Runs with MACE-MPA-0 in MACE give the longitudinal speed of sound, bulk modulus and Poisson's ratio of 10 crystals of space group Cmmm that contain oxygen shown below.

| crystal | longitudinal speed of sound (km/s) | bulk modulus (GPa) | Poisson's ratio |
|---|---|---|---|
| Bi2O5 | 3.97 | 76.8 | 0.378 |
| MgZnO2 | 6.02 | 104.4 | 0.373 |
| HfTaO4 | 5.70 | 222.7 | 0.369 |
| Ba2CaNb3O9 | 6.44 | 164.9 | 0.340 |
| TiTeO4 | 6.84 | 166.5 | 0.338 |
| CrIn2TeO8 | 6.26 | 150.7 | 0.310 |
| ZrHf3O8 | 6.46 | 206.1 | 0.293 |
| ScSbO4 | 7.25 | 161.0 | 0.278 |
| HfGeO4 | 6.55 | 194.7 | 0.273 |
| NaLiNb2O6 | 7.74 | 133.8 | 0.222 |

At the top in Poisson's ratio stands Bi2O5 with 0.378, at the bottom NaLiNb2O6 with 0.222. As a rule, where the longitudinal speed of sound is higher, the Poisson's ratio is lower. Exceptions exist, among them TiTeO4 and ZrHf3O8. The longitudinal speed of sound of TiTeO4 is higher (6.84 km/s versus 6.46 km/s), while its Poisson's ratio is higher (0.338 versus 0.293).